# Elastic constant C44, Debye temperature, volume per atom and elastic constant C33 of crystals that contain sulfur

Below are the elastic constant C44, Debye temperature, volume per atom and elastic constant C33 of 8 crystals that contain sulfur, all computed with r2SCAN+D3(BJ) using the unnamed code.

| crystal | C44 (GPa) | elastic Debye temperature (K) | volume per atom (Å³) | C33 (GPa) |
|---|---|---|---|---|
| ScGaAu2S4 (P-3m1) | 6.9 | 228 | 20.98 | 309.51 |
| YBiS2O (P4/nmm) | 13.3 | 281 | 21.19 | 92.99 |
| CdS (wurtzite) | 14.2 | 212 | 25.01 | 94.31 |
| Zn2Hg2TeSe2S (R3m) | 16.6 | 188 | 26.21 | 102.13 |
| ZnHgSeS (R3m) | 18.2 | 203 | 23.84 | 119.54 |
| InAgS2 (I-42d) | 19.4 | 196 | 24.22 | 71.10 |
| Cd3TeS2 (I-4m2) | 20.6 | 187 | 27.93 | 61.63 |
| Zn3TeS2 (I-4m2) | 41.4 | 300 | 21.98 | 90.82 |

Zn3TeS2 tops the table in elastic constant C44 with 41.4 GPa, while ScGaAu2S4 is at the bottom with 6.9 GPa. A higher elastic constant C33 tends to go with a lower elastic constant C44. Not all crystals follow this. ZnHgSeS has a higher elastic constant C33 than YBiS2O (119.54 GPa against 92.99 GPa) but a higher elastic constant C44 (18.2 GPa against 13.3 GPa). Mean elastic constant C44: 26.2 GPa for the 3 crystals that contain tellurium, 14.4 GPa for the others.